Computed work function and density of states near the Fermi level for a set of films that contain aluminium

The following table gathers calculated values of the work function and density of states near the Fermi level for 12 films that contain aluminium. All of them come from BLYP calculations carried out in SIESTA. Before these calculations, all structures were relaxed with PBEsol.

| crystal | crystal structure | film | work function (eV) | DOS within 0.2 eV of the Fermi level (states/eV per atom) |
|---|---|---|---|---|
| Sc2ZnAl(110) | Heusler | 7.1 Å | 3.01 | 0.9 |
| AlFe2Co(110) | P4/mmm | 3.9 Å | 3.95 | 0.9 |
| AlW2(001) | Fmmm | 13.1 Å | 4.80 | 0.8 |
| Al2CoNi(100) | Pmma | 6.1 Å | 4.24 | 0.6 |
| Al4Ni3(001) | C2/m | 4.5 Å | 3.72 | 0.6 |
| Al6Ni5Pd(001) | C2/m | 6.1 Å | 4.08 | 0.6 |
| AlPb(100) | C2/m | 15.8 Å | 3.32 | 0.5 |
| MgAl2(10-11) | P-3m1 | 7.6 Å | 3.04 | 0.4 |
| AlPd(110) | – | 10 Å, Al at the surface | 3.98 | 0.4 |
| Al2CuRu(110) | P4/mmm | 6.4 Å | 4.16 | 0.4 |
| Al5Cu3Ru2(110) | C2/m | 7.9 Å | 3.91 | 0.4 |
| MgAl2Cu(001) | Cmcm | 14.1 Å | 3.73 | 0.4 |

Knowing the density of states near the Fermi level of a crystal here tells us little about its work function, since the two do not appear to be related in any clear way. Of the crystals in the table, AlW2(001) has the largest work function, at 4.80 eV, and Sc2ZnAl(110) the smallest, at 3.01 eV.